The table holds calculated densities of states near the Fermi level for 17 crystals of space group P3m1. The method was r2SCAN, and the program was GPAW 26.7.0. Unlike the other values, the mean atomic mass follows directly from the formula.

| crystal | mean atomic mass (u) | DOS within 0.2 eV of the Fermi level (states/eV per atom) |
|---|---|---|
| AlMo | 61 | 0.849 |
| Cu2TeS | 72 | 0.715 |
| AlWN2 | 60 | 0.654 |
| Ru2Mo2P3C | 62 | 0.602 |
| CuHgSeS | 94 | 0.536 |
| TaSi2C3 | 46 | 0.439 |
| HfWMo2N4 | 76 | 0.350 |
| Ta2Mo2CN3 | 76 | 0.308 |
| Ta2WMoN4 | 87 | 0.296 |
| SiPb7 | 185 | 0.292 |
| CuAg | 86 | 0.274 |
| ZrTaNb2N4 | 64 | 0.217 |
| Zn2CdCuO4 | 46 | 0.191 |
| ZrHfAlN3 | 56 | 0.157 |
| Si2GeSnC2 | 45 | 0.119 |
| Si5Ge2Sn | 51 | 0.095 |
| CdSnPbTe3 | 137 | 0.024 |

Sort the crystals by density of states near the Fermi level. The mean atomic mass then rises and falls without a clear trend. The density of states near the Fermi level ranges from 0.024 states/eV per atom for CdSnPbTe3 to 0.849 states/eV per atom for AlMo.